Computed outward shift of the neighbours, maximum shift of a host atom, defect formation energy and density of states near the Fermi level of point defects in crystals that contain gallium

For 13 point defects in crystals that contain gallium, outward shift of the neighbours, maximum shift of a host atom, defect formation energy and density of states near the Fermi level were calculated with PBEsol in VASP and are tabulated below.

```
crystal	crystal structure	defect	mean outward shift of neighbours (Å)	max. shift of a host atom (Å)	defect formation energy (eV)	DOS within 0.4 eV of the Fermi level (states/eV per atom)
Al2Ga2PN3	P3m1	N-on-P antisite, cell of 32 atoms	-0.2	0.2	-2.31	0.051
GaBSbN	P3m1	Ga-on-Sb antisite, cell of 36 atoms	-0.1	0.2	-0.52	0.126
GaIn2SbAs2	P3m1	As-on-Sb antisite, cell of 24 atoms	-0.1	0.2	-0.43	0.070
LiGa2Pd	Heusler	Li vacancy, cell of 31 atoms	-0.1	0.1	0.61	0.242
GaBAsP	P3m1	As-on-B antisite, cell of 36 atoms	0.4	0.4	0.69	0.144
Ga2PN	R3m	P vacancy, cell of 27 atoms	-0.2	0.4	0.94	0.102
AlGaRu2	P4/mmm	Ru vacancy, cell of 31 atoms	0.0	0.0	1.23	0.733
Ga6AsN5	P3m1	N vacancy (site 2 of 5), cell of 35 atoms	-0.2	1.0	1.53	0.204
GaIn3Sb4	R3m	In vacancy (site 1 of 3), cell of 31 atoms	-0.4	0.5	2.06	0.324
Nb6AlGa	Pm-3	Nb vacancy, cell of 31 atoms	0.0	0.2	2.13	1.125
AlGa3As2N2	Cmm2	Al vacancy, cell of 31 atoms	0.4	0.5	2.42	0.218
Hf4AlGaN2	P-6m2	Al vacancy, cell of 31 atoms	0.0	0.1	3.22	0.404
GaMo3	Pm-3n	Ga vacancy, cell of 31 atoms	-0.1	0.1	3.67	0.470
```

Extremes of density of states near the Fermi level: the Nb vacancy in Nb6AlGa at 1.125 states/eV per atom and the N-on-P antisite in Al2Ga2PN3 at 0.051 states/eV per atom. Crystals with a higher density of states near the Fermi level mostly have a higher defect formation energy as well. One departure: the Ru vacancy in AlGaRu2 exceeds the Al vacancy in AlGa3As2N2 in density of states near the Fermi level (0.733 states/eV per atom against 0.218 states/eV per atom), while its defect formation energy of 1.23 eV is lower than the 2.42 eV of the Al vacancy in AlGa3As2N2. The 5 crystals that contain aluminium have a mean density of states near the Fermi level of 0.506 states/eV per atom, against 0.210 states/eV per atom for the rest. Energies are given for neutral defects, referenced to the pure elements for exchanged atoms.